## Minimum direct gap, effective hole mass, effective electron mass and formation energy of crystals that contain carbon

For 14 crystals that contain carbon, we calculated the minimum direct gap, effective hole mass, effective electron mass and formation energy with r2SCAN+D3(BJ), using VASP 6.6.1. The results are collected in the table below.

```
crystal	minimum direct gap (eV)	hole mass (mₑ)	electron mass (mₑ)	formation energy (eV/atom)
NbBiC2 (P6_3mc)	1.38	0.43	0.41	0.670
TaBiC2 (P6_3mc)	1.66	0.47	0.52	0.608
H2Se6C7 (P-1)	1.10	1.33	2.24	0.454
Si3PbC4 (Pmm2)	1.45	0.66	0.30	0.168
Si2SnC3 (P3m1)	2.81	0.49	0.31	0.136
C5Br4 (P2_1/c)	2.08	1.79	1.66	0.108
H8Se3C16 (P2_12_12_1)	2.91	3.81	3.08	0.097
Au2C2SN2O (Pm)	2.18	0.92	0.92	0.087
H8C16S3 (P2_12_12_1)	3.06	4.54	4.00	0.017
H8SeC13 (P2/c)	2.54	4.47	2.25	0.012
Si3SnC4 (Pmm2)	1.57	0.61	0.29	-0.042
Si4SnC5 (P3m1)	2.58	0.60	0.34	-0.048
Ge2CO2 (I-4m2)	1.97	0.64	0.30	-0.808
CO2 (Pnma)	7.35	3.58	0.76	-1.350
```

As a rule, the effective electron mass tends to be larger where the effective hole mass is larger. An example that does not fit is Si3PbC4, whose effective hole mass (0.66 mₑ) is larger than that of TaBiC2 (0.47 mₑ), although its effective electron mass (0.30 mₑ) is smaller than that of TaBiC2 (0.52 mₑ). Likewise, Si3SnC4 has a larger effective hole mass than NbBiC2, at 0.61 mₑ compared with 0.43 mₑ, and still its effective electron mass is smaller, with 0.29 mₑ for Si3SnC4 against 0.41 mₑ for NbBiC2.